## Calculated effective electron mass, volume per atom and effective hole mass for crystals that contain nitrogen

Here are 9 crystals that contain nitrogen with their effective electron mass, volume per atom and effective hole mass. The values come from PBEsol calculations run in Quantum ESPRESSO. The mean atomic mass isn't a calculated result. It follows directly from the formula. These results don't settle whether all of the crystals can be made. Some are known only from calculations.

| crystal | electron mass (mₑ) | volume per atom (Å³) | hole mass (mₑ) | mean atomic mass (u) |
|---|---|---|---|---|
| Si5GeN8 (Pm) | 0.475 | 10.8 | 1.07 | 23.2 |
| Li4Si2PN3 (Amm2) | 0.331 | 16.2 | 0.88 | 15.7 |
| Al5BN6 (P3m1) | 0.351 | 9.8 | 0.84 | 19.1 |
| Ca3LiMgB3N6 (R-3m) | 0.393 | 11.8 | 0.78 | 19.1 |
| Sc3InN4 (C2/m) | 0.477 | 11.5 | 0.59 | 38.2 |
| CaBe2N2 (P-3m1) | 0.614 | 9.0 | 0.55 | 17.2 |
| YSc2InN4 (Pmm2) | 0.257 | 12.3 | 0.41 | 43.7 |
| AlIn3N4 (Pc) | 0.073 | 14.0 | 0.25 | 53.4 |
| AlGaIn4N6 (Cm) | 0.079 | 13.9 | 0.25 | 53.3 |

As a rule, a larger effective electron mass goes along with a smaller volume per atom in this table, though it doesn't hold for every pair. Li4Si2PN3 and AlGaIn4N6 go against it. The effective electron mass of Li4Si2PN3 is larger than that of AlGaIn4N6 (0.331 mₑ and 0.079 mₑ), but the volume per atom of Li4Si2PN3 is larger: 16.2 Å³ compared with 13.9 Å³. The largest volume per atom here belongs to Li4Si2PN3, at 16.2 Å³. The smallest volume per atom belongs to CaBe2N2, at 9.0 Å³.